Table: lattice parameter a and Young's modulus for crystals of space group P31m

For 6 crystals of space group P31m, lattice parameter a and Young's modulus were calculated with r2SCAN+D3(BJ)-ATM in the unnamed plane-wave code and are tabulated below. Do not count the mean atomic mass among the results. You can work it out from the formula.

```
crystal,a (Å),Young's modulus (GPa),mean atomic mass (u)
MgZn2Si3N6,5.2668,254.6,26.95
Mg2Zn3CdO6,5.7267,107.5,37.76
MgZn3Cd2O6,5.8015,86.7,45.10
Al6As5P,6.8722,113.4,47.29
Mg3Zn2CdSe3S3,7.0293,57.1,54.10
Mg3ZnCd2Se3S3,7.1227,51.8,58.02
```

The mean atomic mass and the Young's modulus tend to move in opposite directions in this table. A crystal with a higher mean atomic mass will most often have a lower Young's modulus. A few may break the pattern. Here is a case that breaks the rule. Al6As5P has a mean atomic mass of 47.29 u, Mg2Zn3CdO6 one of 37.76 u. So the mean atomic mass is higher for Al6As5P. Its Young's modulus is 113.4 GPa, though, and that is higher than 107.5 GPa for Mg2Zn3CdO6. For MgZn2Si3N6 the Young's modulus is 254.6 GPa. No crystal in the table goes above that. For Mg3ZnCd2Se3S3 it is 51.8 GPa, and none goes below.